In VASP, with PBE, the surface energy, ionisation energy and electron affinity were calculated for 8 films with (100) faces, and the table reports the results.

```json
[
  {"crystal": "Na5SrCaP3(100)", "crystal structure": "I-4m2", "film": "9.9 Å", "surface energy (J/m²)": 0.4, "ionisation energy (eV)": 2.39, "electron affinity (eV)": 2.3},
  {"crystal": "YSc5N6(100)", "crystal structure": "C2/m", "film": "14.6 Å", "surface energy (J/m²)": 2.7, "ionisation energy (eV)": 3.35, "electron affinity (eV)": 3.3},
  {"crystal": "HfWO4(100)", "crystal structure": "P-1", "film": "5.0 Å", "surface energy (J/m²)": 1.7, "ionisation energy (eV)": 3.49, "electron affinity (eV)": 3.1},
  {"crystal": "TiVO4(100)", "crystal structure": "Pmn2_1", "film": "7.3 Å", "surface energy (J/m²)": 1.2, "ionisation energy (eV)": 4.25, "electron affinity (eV)": 4.2},
  {"crystal": "MgCd4TeS4(100)", "crystal structure": "I-4m2", "film": "6.4 Å", "surface energy (J/m²)": 0.4, "ionisation energy (eV)": 5.12, "electron affinity (eV)": 4.0},
  {"crystal": "Mg2Ti3O8(100)", "crystal structure": "C2/m", "film": "9.7 Å", "surface energy (J/m²)": 0.6, "ionisation energy (eV)": 6.12, "electron affinity (eV)": 3.0},
  {"crystal": "InHO2(100)", "crystal structure": "Pmn2_1", "film": "16.7 Å", "surface energy (J/m²)": 1.1, "ionisation energy (eV)": 6.41, "electron affinity (eV)": 4.9},
  {"crystal": "SnSiO4(100)", "crystal structure": "Pmn2_1", "film": "4.5 Å", "surface energy (J/m²)": 1.4, "ionisation energy (eV)": 6.90, "electron affinity (eV)": 6.9}
]
```

The largest electron affinity in the table belongs to SnSiO4(100) (6.9 eV), the smallest to Na5SrCaP3(100) (2.3 eV). Crystals with a larger electron affinity mostly have a higher ionisation energy as well. With an electron affinity of 3.3 eV, YSc5N6(100) exceeds Mg2Ti3O8(100) (3.0 eV) in this respect, yet the ionisation energy of YSc5N6(100), 3.35 eV, is lower than that of Mg2Ti3O8(100), 6.12 eV. Averaged over the 5 crystals that contain oxygen, the electron affinity comes to 4.4 eV. For the others the mean is 3.2 eV.